**Formation energy, bulk modulus and longitudinal speed of sound of crystals of space group Pmm2**

Below are 8 crystals of space group Pmm2. For each one, the table shows the formation energy, bulk modulus and longitudinal speed of sound that come out of our PBEsol calculations in the unnamed code.

```
crystal     formation energy (eV/atom)  bulk modulus (GPa)  longitudinal speed of sound (km/s)
VMoN2                           -0.961                 368                                9.33
AgPtMo2                          0.082                 250                                5.34
VWSiC                           -0.124                 239                                6.34
NiIrSi2                         -0.586                 221                                5.88
TiWSiC                          -0.205                 209                                5.98
Ca2In2O5                        -2.124                  93                                5.39
Al2In4AsP5                      -0.307                  71                                5.24
AlGa3Sb3P                       -0.168                  58                                4.55
```

The formation energy runs from -2.124 eV/atom for Ca2In2O5 up to 0.082 eV/atom for AgPtMo2. If we plot longitudinal speed of sound against formation energy for these crystals, we get no clear pattern.